The 17 crystals of space group P-6m2 that contain nitrogen considered here were each calculated with PET-OMat-S, using UPET, and their density and elastic constant C12 are collected in the table.

| crystal | density (g/cm³) | C12 (GPa) |
|---|---|---|
| W3MoN4 | 14.162 | 209 |
| TaMo2N3 | 11.002 | 210 |
| ScInN2 | 5.410 | 142 |
| TiMo3N4 | 8.142 | 187 |
| Ta2WMoN4 | 13.631 | 203 |
| Ti4TaN5 | 7.282 | 125 |
| YGaN2 | 5.238 | 137 |
| Ti3CrN4 | 5.575 | 101 |
| ZrTa2N3 | 11.953 | 155 |
| TaNb3N4 | 9.834 | 233 |
| Ti4AlCoN2 | 5.080 | 90 |
| ZrNb4C2N3 | 7.514 | 164 |
| GaIn5N6 | 6.827 | 124 |
| Nb4VN5 | 7.684 | 172 |
| TiTa2CN2 | 11.530 | 144 |
| Zr5HfN6 | 8.232 | 139 |
| NbMo2CN2 | 8.521 | 202 |

The highest elastic constant C12 in the table belongs to TaNb3N4, with 233 GPa. At the other end of the range lies Ti4AlCoN2, with 90 GPa. On the whole, a higher density is accompanied by a higher elastic constant C12. ZrTa2N3 and NbMo2CN2 go against this tendency. ZrTa2N3 has the higher density of the two (11.953 g/cm³ against 8.521 g/cm³). Yet its elastic constant C12 is lower: 155 GPa against 202 GPa. Another departure is seen for TiTa2CN2 relative to TiMo3N4, where a higher density of 11.530 g/cm³, against 8.142 g/cm³, is accompanied by an elastic constant C12 that is lower (144 GPa as opposed to 187 GPa for TiMo3N4).